# Formation energy, band gap and lattice parameter a of crystals of space group Ima2

The table lists formation energy, band gap and lattice parameter a for 8 crystals of space group Ima2. All values were calculated with PBE+D3(BJ) in VASP.

```
crystal  formation energy (eV/atom)  band gap (eV)  a (Å)
SiPCl                        -0.160           1.40   5.61
SiPI                          0.019           0.20   5.90
BeBrCl                       -1.326           5.78   5.34
SiSeS                        -0.556           2.00   5.66
GeSeS                        -0.276           1.12   5.99
BeIBr                        -0.981           4.46   5.72
SiAsCl                       -0.085           1.05   5.73
SiPBr                        -0.084           0.95   5.73
```

Compare the two ends. GeSeS shows the largest lattice parameter a, 5.99 Å. BeBrCl shows the smallest lattice parameter a, 5.34 Å. Band gap and lattice parameter a tend to move in opposite directions. Where the band gap is larger, the lattice parameter a is mostly smaller. Take GeSeS and SiPBr. GeSeS has the larger band gap, 1.12 eV against 0.95 eV. But its lattice parameter a is larger, 5.99 Å against 5.73 Å. Another case goes against the trend. Compare BeIBr with SiPCl. For band gap, BeIBr leads with 4.46 eV, while SiPCl has 1.40 eV. For lattice parameter a, the order does not follow: BeIBr has 5.72 Å, SiPCl has 5.61 Å, so the value for BeIBr is larger. Replace one element by the next one down its group: SiPCl 5.61 Å, SiPBr 5.73 Å, SiPI 5.90 Å. Each step raises the lattice parameter a.